**Computed mean nearest-neighbour distance, minimum direct gap and surface energy of some films that contain zinc**

Using GPAW 26.7.0, the mean nearest-neighbour distance, minimum direct gap and surface energy of 14 films that contain zinc were calculated with PBEsol. The results are set out in the table below.

```
crystal                crystal structure    film  mean nearest-neighbour distance (Å)  minimum direct gap (eV)  surface energy (J/m²)
MgZnO2(11-20)                       R-3m   7.5 Å                                 2.04                     0.92                   1.92
NaZnP(100)                        P4/nmm   6.0 Å                                 2.56                     0.46                   0.66
TiZnO3(0001)                         R-3   9.2 Å                                 1.89                     3.22                   0.64
ZnSiP2(11-20)                        R3m   3.8 Å                                 2.20                     1.55                   0.58
ZnSnO3(0001)                         R-3  14.0 Å                                 1.99                     1.88                   0.47
ZnF2(110)                         rutile  13.3 Å                                 1.99                     2.97                   0.46
CdZnS2(11-20)                       P3m1   5.9 Å                                 2.32                     2.26                   0.42
Zn5Te4Se(100)                       Imm2   6.4 Å                                 2.51                     1.69                   0.37
ZnBe3Cd2Te3Se3(10-10)               P31m  18.3 Å                                 2.35                     1.53                   0.34
Zn3TeSeS(100)                       Imm2   4.0 Å                                 2.34                     1.92                   0.32
ZnCdHgTe3(100)                      Imm2   6.7 Å                                 2.69                     1.19                   0.28
ZnCd2Te2S(11-20)                    P3m1   8.6 Å                                 2.54                     1.47                   0.28
ZnHg2Te2Se(100)                     Imm2   6.6 Å                                 2.61                     0.82                   0.24
ZnPbS2(010)                           Cm   3.7 Å                                 2.36                     2.54                   0.10
```

Looking down the column for minimum direct gap, we find the largest value for TiZnO3(0001) (3.22 eV) and the smallest for NaZnP(100) (0.46 eV). On the whole, the mean nearest-neighbour distance is smaller where the minimum direct gap is larger, though the tendency is not without exceptions. Not every pair fits, however. For Zn5Te4Se(100) and MgZnO2(11-20) the minimum direct gap is 1.69 eV and 0.92 eV, and the mean nearest-neighbour distance is 2.51 Å and 2.04 Å, so the larger minimum direct gap here goes with the larger mean nearest-neighbour distance.